### Screening point defects in crystals that contain phosphorus by distance to the site's neighbours and change in volume per atom

The distance to the site's neighbours and change in volume per atom shown below for 14 point defects in crystals that contain phosphorus were calculated with r2SCAN, with every run done in VASP.

```
crystal     crystal structure                      defect  mean distance to neighbours (Å)  change in volume (%)
Al4As3P                  Pmm2                      25% Pb                             2.80                10.126
B3PN2                  Cmc2_1                    16.7% Si                             1.90                 8.124
Ga5In2P7                 Imm2                      20% Hg                             2.52                 2.958
Ga2In6As7P                 Pm  Te-doped, cell of 32 atoms                             2.89                 2.571
MoPO5                    P4/n                       10% N                             1.65                 2.382
AlGaAsP                   R3m  Sn-doped, cell of 28 atoms                             2.56                 1.827
TaWMoP3                  P3m1  Zr-doped, cell of 24 atoms                             2.58                 1.286
Nb4CoP                 P4/mcc  As-doped, cell of 24 atoms                             2.67                 1.191
In7As5P2                  R3m                      20% Ge                             2.68                 0.313
Ga2AsP                  P-4m2  Ge-doped, cell of 32 atoms                             2.40                 0.079
AlIn5As2P4               P3m1  Si-doped, cell of 48 atoms                             2.56                -0.188
Al5GaAs2P4               P3m1                      20% Zn                             2.44                -0.546
TaNb2P3                    C2                      25% Mo                             2.51                -1.729
CsBa2PI2                P-6m2   S-doped, cell of 24 atoms                             3.39                -2.052
```

We see no consistent pattern linking change in volume per atom to distance to the site's neighbours among these crystals. Of all the crystals in the table, S-doped CsBa2PI2 has the largest distance to the site's neighbours (3.39 Å) and MoPO5 with 10% N has the smallest distance to the site's neighbours (1.65 Å).